For 18 crystals of three elements, the bulk modulus, minimum direct gap and transverse speed of sound were calculated with PBEsol using VASP 6.6.1. The results are tabulated below.

```
crystal     structure  bulk modulus (GPa)  minimum direct gap (eV)  transverse speed of sound (km/s)
RbMnSb         P4/nmm               20.42                    0.677                             1.676
CsBe4P3        P4/mmm               56.56                    0.751                             3.671
TiAlAu   half-Heusler              130.49                    0.761                             2.668
Ga2AsCl        Pmn2_1               26.96                    0.974                             1.604
Ba2PI            R-3m               28.65                    1.124                             1.816
CdTeO4         Pmn2_1               46.20                    1.132                             1.809
AlIn3P4         I-42m               71.48                    1.155                             2.871
Cs3AgO       P6_3/mmc                7.92                    1.523                             0.941
LiTaSe2      P6_3/mmc               76.03                    1.535                             2.542
Al2InP3          Imm2               79.87                    1.547                             3.515
Al4As3P            Pm               75.72                    1.598                             3.410
LiInO2       P4_12_12               67.04                    1.722                             2.149
NaGaSe2         I-42d               28.36                    1.737                             1.492
NbGaO4          I-4m2              179.46                    2.080                             3.059
PbHCl          P4/nmm               47.66                    2.152                             1.746
ZnBeS2           P3m1               85.42                    3.155                             3.588
ScAl3N4            Cm              180.66                    3.741                             4.934
ZnAl2O4        spinel              202.75                    3.967                             4.746
```

Of the crystals in the table, ScAl3N4 had the highest transverse speed of sound (4.934 km/s) and Cs3AgO the lowest transverse speed of sound (0.941 km/s). Crystals with a higher bulk modulus mostly had a higher transverse speed of sound as well.

One case ran the other way: TiAlAu, with the higher bulk modulus (130.49 GPa against 56.56 GPa for CsBe4P3), had a transverse speed of sound of 2.668 km/s, lower than the 3.671 km/s of CsBe4P3. The bulk modulus of NbGaO4 (179.46 GPa) was close to that of ScAl3N4 (180.66 GPa). Their transverse speed of sound still differed clearly, at 3.059 km/s against 4.934 km/s.